Mean nearest-neighbour distance and effective electron mass of crystals that contain lead

14 crystals that contain lead with their mean nearest-neighbour distance and effective electron mass, calculated with r2SCAN in GPAW.

```
crystal,mean nearest-neighbour distance (Å),electron mass (mₑ)
SnPb2Te2Se (P-3m1),3.1405,0.1
RbPbI3 (cubic perovskite),3.4295,0.2
CsPbICl2 (P4/mmm),3.1484,0.2
CsPbBr2Cl (P4/mmm),3.1420,0.2
SnPbO3 (cubic perovskite),2.2028,0.3
MgSnPbS3 (P3m1),2.7926,0.3
Sr2ZrPbO6 (Fm-3m),2.2424,0.4
Sr2HfPbO6 (I4/m),2.1864,0.4
Sr2TiPbO6 (Amm2),2.0752,0.5
MgPbS2 (P3m1),2.5465,0.5
BePbS2 (P3m1),2.3184,0.5
ZrAl2PbO6 (P4/mmm),1.9896,0.8
BaZr2PbO6 (P4/mmm),2.2552,0.9
ZrTiPb2O6 (Amm2),2.0076,1.0
```

RbPbI3 has the largest mean nearest-neighbour distance (3.4295 Å), and ZrAl2PbO6 has the smallest mean nearest-neighbour distance (1.9896 Å). Crystals with a larger mean nearest-neighbour distance mostly have a smaller effective electron mass.

An exception is MgPbS2: its mean nearest-neighbour distance is larger than that of SnPbO3 (2.5465 Å against 2.2028 Å), yet its effective electron mass is larger (0.5 mₑ against 0.3 mₑ). Mean nearest-neighbour distance hardly separates Sr2ZrPbO6 and BaZr2PbO6 (2.2424 Å, 2.2552 Å), but effective electron mass does (0.4 mₑ, 0.9 mₑ).